Here we collect 11 single layers. For each one the table gives the electron affinity, ionisation energy and band gap, calculated with HSE06 using VASP. Structure relaxation was done beforehand, using PBE.

```
crystal     electron affinity (eV)  ionisation energy (eV)  band gap (eV)
MnCl2                         3.08                     7.8           4.75
AsN                           2.85                     5.7           2.88
MnBr2                         3.09                     7.3           4.23
BiI3                          3.91                     7.2           3.30
MgCdI4                        3.76                     7.1           3.30
TlI                           2.33                     5.8           3.48
In2ICl                        2.54                     5.2           2.64
CdO                           3.83                     4.9           1.10
B4P3N                         3.47                     5.7           2.19
Zr4Te3SeS4                    4.73                     5.2           0.46
ZrHfS4                        5.00                     7.0           2.02
```

The highest ionisation energy in the table belongs to MnCl2 (7.8 eV). The lowest ionisation energy belongs to CdO (4.9 eV). Crystals with a higher ionisation energy tend to have a larger band gap as well, though not in every case. An example that breaks the pattern: ZrHfS4 (ionisation energy 7.0 eV, band gap 2.02 eV) and AsN (ionisation energy 5.7 eV, band gap 2.88 eV). Although the ionisation energy of ZrHfS4 is higher, its band gap is smaller.